Below are the maximum zone-centre phonon frequency without LO shift, mean nearest-neighbour distance and density of 13 crystals that contain antimony, each calculated with PBE using Quantum ESPRESSO 7.5.

| crystal | structure | max. phonon at Γ, no LO shift (cm⁻¹) | mean nearest-neighbour distance (Å) | density (g/cm³) |
|---|---|---|---|---|
| BiSbO4 | Cmmm | 654 | 2.0768 | 7.4 |
| CsHgSb | P6_3/mmc | 110 | 3.2839 | 6.0 |
| Al3Sb2As | Imm2 | 333 | 2.5587 | 4.0 |
| CsSbF6 | R-3 | 593 | 2.0899 | 3.8 |
| YSb | rock salt | 159 | 3.0997 | 5.9 |
| TiCoSb | half-Heusler | 251 | 2.5524 | 7.4 |
| KMgSb | P4/nmm | 258 | 3.1757 | 3.2 |
| Al3SbAsP | P3m1 | 407 | 2.4684 | 3.5 |
| AlGa2Sb3 | Imm2 | 301 | 2.6865 | 4.9 |
| CdSiSbN | P3m1 | 838 | 2.0907 | 5.3 |
| AlGa2SbAs2 | P3m1 | 344 | 2.5182 | 4.7 |
| NaMgSb | P4/nmm | 274 | 3.0071 | 3.4 |
| NbRuSb | half-Heusler | 223 | 2.6800 | 8.8 |

As a rule, the maximum zone-centre phonon frequency without LO shift is lower where the mean nearest-neighbour distance is larger, with some exceptions. I note an exception in AlGa2Sb3 and TiCoSb. The mean nearest-neighbour distance is 2.6865 Å for AlGa2Sb3 and 2.5524 Å for TiCoSb, and the maximum zone-centre phonon frequency without LO shift is 301 cm⁻¹ and 251 cm⁻¹, so the maximum zone-centre phonon frequency without LO shift of AlGa2Sb3 is higher.